## Crystals that contain aluminium and their calculated shear modulus and elastic constant C33

The table below lists the shear modulus and elastic constant C33 of 10 crystals that contain aluminium. All values were calculated with MACE-MPA-0 in MACE 0.3.16.

| crystal | shear modulus (GPa) | C33 (GPa) |
|---|---|---|
| Al2GaIn4As7 (R3m) | 23.3 | 106 |
| La2Al8Ni (P4/mmm) | 50.0 | 111 |
| AlGa2SbP2 (P3m1) | 32.4 | 135 |
| Ti2Al3Co (P4mm) | 53.4 | 151 |
| TiAl6Co (P-6m2) | 51.3 | 226 |
| YAlO3 (R3) | 72.1 | 258 |
| TaAl5Rh4 (P4/mmm) | 95.9 | 264 |
| Al2Ni7Si2 (P-6m2) | 62.6 | 280 |
| Zr3Ta3Al2C4 (P3m1) | 113.2 | 310 |
| LaAl3O6 (R3) | 95.4 | 339 |

No crystal here exceeds Zr3Ta3Al2C4 in shear modulus, which reaches 113.2 GPa, and none falls below Al2GaIn4As7, which comes to 23.3 GPa. In most pairs of crystals, the one with the higher elastic constant C33 also has the higher shear modulus. The elastic constant C33 of AlGa2SbP2 is higher than that of La2Al8Ni, 135 GPa compared with 111 GPa, and still its shear modulus is lower: 32.4 GPa for AlGa2SbP2, 50.0 GPa for La2Al8Ni.